Listed are 15 crystals that contain oxygen with their band gaps, as calculated with r2SCAN in VASP 6.6.1. Before these calculations, the structures were relaxed with PBE. The mean atomic mass follows directly from the composition and is not a result of the calculations.

| crystal | mean atomic mass (u) | band gap (eV) |
|---|---|---|
| SnSiO4 (Pmmm) | 35.13 | 2.1 |
| Cr3SiO8 (Pmmm) | 26.01 | 0.0 |
| MoSO6 (P4/mmm) | 28.00 | 0.0 |
| Li3VO4 (Pmn2_1) | 16.97 | 4.3 |
| NbAsO5 (P4/nmm) | 35.40 | 3.6 |
| LiGeBO4 (I-4) | 22.05 | 5.2 |
| HfMoO5 (Pmn2_1) | 50.63 | 1.0 |
| HfPbO3 (Pbam) | 86.74 | 3.2 |
| Li2TiZnO4 (P-6m2) | 23.89 | 0.6 |
| LiBiO3 (R-3c) | 52.78 | 0.8 |
| LaYTi2O6 (P4/mmm) | 41.95 | 0.0 |
| Ba2SrTi3O9 (Pm) | 43.32 | 2.6 |
| In2O3 (P-3m1) | 55.53 | 1.0 |
| TiSnO4 (Cmmm) | 38.43 | 2.0 |
| CdSi2SnO7 (C2) | 36.30 | 3.2 |

Here band gap gives no clear indication of mean atomic mass.